Data on Young's modulus and transverse speed of sound for crystals that contain silicon

Using MACE with MACE-MPA-0, we calculated the Young's modulus and transverse speed of sound of 21 crystals that contain silicon, and the results are collected in the table.

| crystal | structure | Young's modulus (GPa) | transverse speed of sound (km/s) |
|---|---|---|---|
| HgSiBiN | P3m1 | 35 | 1.25 |
| CoNiSiGe | Pmmm | 70 | 1.78 |
| PtIr3Si2Ge2 | Amm2 | 169 | 2.12 |
| HfZn4SiO8 | I-4 | 76 | 2.25 |
| NiPdIr2SiGe3 | Pm | 163 | 2.38 |
| Si5Sn2C | Cmm2 | 64 | 2.48 |
| TaIr2MoSi2 | Pmn2_1 | 247 | 2.57 |
| HfTaSi | Fmmm | 226 | 2.66 |
| Co2PdRuSi8 | P4/mmm | 113 | 2.75 |
| SnSiO4 | F-43m | 70 | 3.16 |
| Hf3Si3N8 | R3 | 195 | 3.17 |
| WSiGe | Fdd2 | 320 | 3.34 |
| ZrFe6SiGe5 | P-6m2 | 223 | 3.40 |
| Si5Sn | P2/m | 97 | 3.45 |
| LuYSi2O7 | C2/m | 166 | 3.57 |
| Zr3HfSi4 | Pm | 251 | 3.92 |
| FeNiSi2 | Pmn2_1 | 259 | 4.16 |
| SiGeSn2O8 | P2/m | 286 | 4.33 |
| Ti2Mo2Si5Ge3 | Amm2 | 288 | 4.38 |
| WMo2Si5Ge | Cm | 426 | 4.72 |
| SiGe3O8 | P2/m | 358 | 5.11 |

- In general, a higher transverse speed of sound goes with a higher Young's modulus in this table.
- For Si5Sn (transverse speed of sound 3.45 km/s, Young's modulus 97 GPa) and TaIr2MoSi2 (transverse speed of sound 2.57 km/s, Young's modulus 247 GPa), the tendency fails: the higher transverse speed of sound belongs to Si5Sn, yet its Young's modulus is lower.
- WMo2Si5Ge has the highest Young's modulus in the table, at 426 GPa, and HgSiBiN the lowest, at 35 GPa.